**Table of elastic constant C11, lattice thermal conductivity at 300 K and elastic constant C12: crystals of space group P3m1**

For 9 crystals of space group P3m1, the elastic constant C11, lattice thermal conductivity at 300 K and elastic constant C12 were calculated with r2SCAN, using the unnamed plane-wave code. The values are collected below.

| crystal | C11 (GPa) | lattice thermal conductivity at 300 K (W/(m K)) | C12 (GPa) |
|---|---|---|---|
| AlIn2AsP2 | 125.04 | 35.76 | 45.07 |
| Si5Ge | 190.30 | 72.62 | 49.15 |
| MgZn2Te3 | 75.55 | 10.86 | 30.49 |
| GaAlAs2 | 140.68 | 36.82 | 48.05 |
| Ga5InAs6 | 129.68 | 20.86 | 43.52 |
| Al3GaIn2As6 | 121.85 | 20.51 | 45.78 |
| Al2GaSbAs2 | 123.64 | 29.59 | 37.39 |
| GaIn2SbAs2 | 96.70 | 9.88 | 36.09 |
| Cd2HgS3 | 87.66 | 2.25 | 49.09 |

Of the crystals in the table, Si5Ge has the highest lattice thermal conductivity at 300 K, 72.62 W/(m K), and Cd2HgS3 the lowest, 2.25 W/(m K). On the whole, the elastic constant C11 rises with the lattice thermal conductivity at 300 K: where the lattice thermal conductivity at 300 K is higher, the elastic constant C11 tends to be higher too. AlIn2AsP2 and Ga5InAs6 go the other way. Although the lattice thermal conductivity at 300 K of AlIn2AsP2 is higher (35.76 W/(m K) versus 20.86 W/(m K)), its elastic constant C11 of 125.04 GPa is lower than the 129.68 GPa found for Ga5InAs6.